Listed below are 8 crystals that contain carbon, each with its product of resistivity and mean free path, volume per atom and density of states near the Fermi level, all calculated with PBEsol as implemented in VASP 6.6.1.

| crystal | structure | resistivity × mean free path (×10⁻¹⁶ Ω m²) | volume per atom (Å³) | DOS within 0.2 eV of the Fermi level (states/eV per atom) |
|---|---|---|---|---|
| TiW2CN2 | Cm | 72.235 | 9.920 | 0.115 |
| Ta2WCN2 | Pm | 29.264 | 11.182 | 0.147 |
| Zr2HfC3 | P-3m1 | 30.664 | 12.562 | 0.148 |
| AlWCN | P3m1 | 23.036 | 11.751 | 0.244 |
| Ti2NbC3 | P-3m1 | 11.932 | 10.289 | 0.277 |
| TaNbVC3 | P3m1 | 9.225 | 10.274 | 0.408 |
| W2C | Pnnm | 7.938 | 12.324 | 0.501 |
| Hf2PC | P-3m1 | 13.913 | 14.771 | 0.522 |

The table shows a broad inverse tendency: where the product of resistivity and mean free path is larger, the density of states near the Fermi level is usually lower. Hf2PC departs from this tendency. Its product of resistivity and mean free path is larger than that of TaNbVC3 (13.913 ×10⁻¹⁶ Ω m² against 9.225 ×10⁻¹⁶ Ω m²), yet its density of states near the Fermi level is higher (0.522 states/eV per atom against 0.408 states/eV per atom). The product of resistivity and mean free path ranges from 7.938 ×10⁻¹⁶ Ω m² for W2C to 72.235 ×10⁻¹⁶ Ω m² for TiW2CN2.